### Calculated volume per atom, formation energy and net spin moment per atom for crystals of space group P-3

We calculate the volume per atom, formation energy and net spin moment per atom of 15 crystals of space group P-3 with PBE+U, running VASP, and collect the results in this table. The mean atomic mass column needs only the formula of each crystal, not a calculation.

\begin{tabular}{lrrrr}
\hline
crystal & volume per atom (Å³) & mean atomic mass (u) & formation energy (eV/atom) & net moment per atom (μB) \\
\hline
Li4Ti3V2O12 & 10.18 & 22 & -2.901 & 0.10 \\
BaMn2P2O8 & 16.51 & 34 & -2.822 & 0.00 \\
SrMn2P2O8 & 15.48 & 30 & -2.815 & 0.00 \\
BaV2P2O8 & 16.34 & 33 & -2.734 & 0.00 \\
Li4V5O12 & 10.08 & 23 & -2.435 & 0.24 \\
CaFe2Ge2O8 & 15.10 & 33 & -2.171 & 0.00 \\
Li2Cr6AgO12 & 10.08 & 30 & -2.086 & 0.71 \\
Li14Mn2O9 & 9.69 & 14 & -2.035 & 0.40 \\
KLi2Mn6O12 & 10.48 & 27 & -1.996 & 1.00 \\
RbNiRe2O8 & 18.00 & 54 & -1.981 & 0.08 \\
Na12Li2Mn2O9 & 14.14 & 22 & -1.607 & 0.40 \\
Na8Mn2Ag6O9 & 15.16 & 43 & -1.089 & 0.00 \\
Na8Ni2Ag6O9 & 14.54 & 44 & -0.945 & 0.16 \\
Fe2Ag14O9 & 15.13 & 71 & -0.423 & 0.00 \\
Eu2Cu12P7 & 14.66 & 61 & -0.302 & 0.65 \\
\hline
\end{tabular}

The data show a tendency for the net spin moment per atom to fall as the volume per atom rises, so crystals with a larger volume per atom mostly show a smaller net spin moment per atom. Eu2Cu12P7 breaks the pattern relative to Li4Ti3V2O12. Its volume per atom is larger (14.66 Å³ against 10.18 Å³), while its net spin moment per atom is larger (0.65 μB against 0.10 μB). Averaged over the 6 crystals that contain lithium, the net spin moment per atom comes to 0.47 μB. The other crystals give a mean of 0.10 μB. Li4Ti3V2O12 and Li2Cr6AgO12 have nearly the same volume per atom (10.18 Å³ and 10.08 Å³) but clearly different net spin moments per atom (0.10 μB and 0.71 μB).